Crystals of three elements compared by Young's modulus and formation energy

For 8 crystals of three elements, the table gives Young's modulus and formation energy. Everything in it was computed with SevenNet-l3i5 in SevenNet. The mean atomic mass is taken from the formula, not from any of the calculations.

| crystal | Young's modulus (GPa) | formation energy (eV/atom) | mean atomic mass (u) |
|---|---|---|---|
| KBiF4 (Cmmm) | 28.4 | -2.593 | 54.01 |
| La2ScS3 (Immm) | 89.9 | -2.034 | 69.83 |
| ZrIr3B2 (P6/mmm) | 211.1 | -0.555 | 114.92 |
| HfNb2C3 (C2/m) | 414.6 | -0.724 | 66.72 |
| Lu2Si2O7 (C2/m) | 174.3 | -3.279 | 47.10 |
| HfSi3O8 (Immm) | 332.6 | -2.685 | 32.56 |
| Y6SnPb (P4/mmm) | 35.1 | -0.354 | 107.42 |
| MgZnO2 (Pmn2_1) | 112.9 | -2.023 | 30.42 |

I don't see any clear relation between the Young's modulus and the mean atomic mass in this table. At the top end for Young's modulus is HfNb2C3 with 414.6 GPa. At the bottom is KBiF4 with 28.4 GPa.